**Minimum direct gaps of crystals that contain caesium**

Below you'll find 18 crystals that contain caesium with their minimum direct gaps. These are calculated values. The method was PBEsol, run in GPAW 26.7.0. I took structures that had already been relaxed with PBE. The mean atomic mass was not calculated. It is read off from the formula of each crystal.

| crystal | structure | minimum direct gap (eV) | mean atomic mass (u) |
|---|---|---|---|
| CsClO3 | Pmn2_1 | 5.26 | 43.3 |
| CsNbO3 | Amm2 | 4.17 | 54.8 |
| CsLiNb2O6 | R3m | 3.00 | 42.2 |
| CsBiF6 | R-3 | 2.99 | 57.0 |
| Cs2Pb2I3F3 | Pmm2 | 2.56 | 111.8 |
| Cs2HgO2 | I4/mmm | 2.08 | 99.7 |
| CsLiPb2Cl6 | P4/mmm | 2.07 | 76.7 |
| CsLi3O2 | P-3m1 | 2.04 | 31.0 |
| CsRbSnBr2Cl4 | I-4m2 | 1.92 | 71.0 |
| CsRbPtCl6 | F-43m | 1.91 | 69.6 |
| CsI3 | Pnma | 1.82 | 128.4 |
| CsPbI3 | P4/mbm | 1.47 | 144.2 |
| CsAu2Br3 | Cmcm | 1.41 | 127.8 |
| CsAgO | I4/mmm | 1.38 | 85.6 |
| CsReS4 | I4_1/amd | 1.19 | 74.6 |
| Cs2SnPbBr6 | P4/mmm | 0.98 | 107.1 |
| Cs2SnPbI6 | P4/mmm | 0.79 | 135.3 |
| CsAu3PCl | P3m1 | 0.71 | 131.7 |

Crystals with a larger minimum direct gap mostly have a lower mean atomic mass. It is a tendency, not a strict rule. Cs2Pb2I3F3 is one case that doesn't fit. Its minimum direct gap of 2.56 eV is larger than the 1.91 eV of CsRbPtCl6. Its mean atomic mass of 111.8 u is higher than the 69.6 u of CsRbPtCl6. Cs2HgO2 and CsLi3O2 have nearly the same minimum direct gap, 2.08 eV and 2.04 eV. Their mean atomic mass differs clearly, 99.7 u against 31.0 u. For the 6 crystals that contain oxygen, I get a mean minimum direct gap of 2.99 eV. The remaining ones give 1.65 eV.

Whether every crystal here can be made is a separate question. These calculations do not answer it, and some of the crystals exist only on paper.